## Computed density and volume per atom of crystals that contain tin

The table below lists the density and volume per atom of 13 crystals that contain tin, calculated with vdW-DF-cx in SIESTA. The mean atomic mass requires no calculation beyond the formula itself.

```
crystal,structure,mean atomic mass (u),density (g/cm³),volume per atom (Å³)
PtSnSe4,P-3m1,104.95,7.46,23.4
Mo3Ge2Sn2C3,P3m1,70.66,6.65,17.6
Mg2CdSn2S5,I4/mmm,55.87,4.36,21.3
SnI4,P2/c,125.26,5.58,37.3
ZnSnSe2,P4mm,85.51,5.67,25.0
Zr10AlSnPb6,P-31m,127.84,9.49,22.4
In2Au3SnBi3,P3m1,174.02,10.79,26.8
TiSn3O8,I-42m,44.33,6.50,11.3
SnSeS,P-3m1,76.58,5.14,24.8
PbSnS2,C2/m,97.51,6.35,25.5
Li2Sn5,P4/mbm,86.78,6.05,23.8
MoSn4S10,P-3m1,59.43,4.61,21.4
MgSnO2,P4mm,43.75,4.16,17.5
```

Of the crystals listed, SnI4 has the largest volume per atom, at 37.3 Å³, while TiSn3O8 has the smallest, at 11.3 Å³. As a rule, though not without exceptions, a higher mean atomic mass goes together with a larger volume per atom in this table. Compare Zr10AlSnPb6 with ZnSnSe2. The mean atomic mass is 127.84 u for Zr10AlSnPb6 and 85.51 u for ZnSnSe2, so it is higher for Zr10AlSnPb6, yet the volume per atom of Zr10AlSnPb6, 22.4 Å³, is smaller than the 25.0 Å³ of ZnSnSe2. Likewise, PtSnSe4 has a higher mean atomic mass than SnSeS (104.95 u compared with 76.58 u), while the volume per atom of PtSnSe4, 23.4 Å³, is smaller than the 24.8 Å³ found for SnSeS.